**Computed minimum direct gaps of crystals that contain zinc**

This entry records minimum direct gaps of 14 crystals that contain zinc. The values were calculated with r2SCAN+D3(BJ), using VASP 6.6.1. The structures used here came from an earlier relaxation with PBEsol. The mean atomic mass needed no calculation beyond the formula.

| crystal | minimum direct gap (eV) | mean atomic mass (u) |
|---|---|---|
| Mg3ZnO4 (R-3m) | 4.1 | 25.29 |
| MgZnO2 (P3m1) | 2.3 | 30.42 |
| K4ZnP2 (R-3m) | 1.5 | 40.53 |
| InGaZnO4 (R3m) | 1.7 | 44.85 |
| Zn3CdO4 (P3m1) | 0.6 | 46.57 |
| ZnS (zinc blende) | 2.8 | 48.72 |
| NaZnHBr2 (Pmmm) | 3.0 | 49.84 |
| MgZnSe2 (Cm) | 2.5 | 61.91 |
| MgZnSe2 (R3m) | 2.3 | 61.91 |
| ZnCd5Se4S2 (P3m1) | 1.2 | 83.95 |
| Zn3HgSe4 (Pm) | 1.0 | 89.08 |
| ZnCu2SiTe4 (I-42m) | 0.6 | 91.37 |
| ZnHgSe2 (R3m) | 0.3 | 105.98 |
| ZnCdHg2Te4 (Pmm2) | 0.4 | 136.17 |

On the whole, a higher mean atomic mass went with a smaller minimum direct gap in this table. Against this tendency, NaZnHBr2 had a higher mean atomic mass than K4ZnP2 (49.84 u and 40.53 u) but a larger minimum direct gap (3.0 eV and 1.5 eV). In minimum direct gap, the table spanned 0.3 eV (ZnHgSe2) to 4.1 eV (Mg3ZnO4).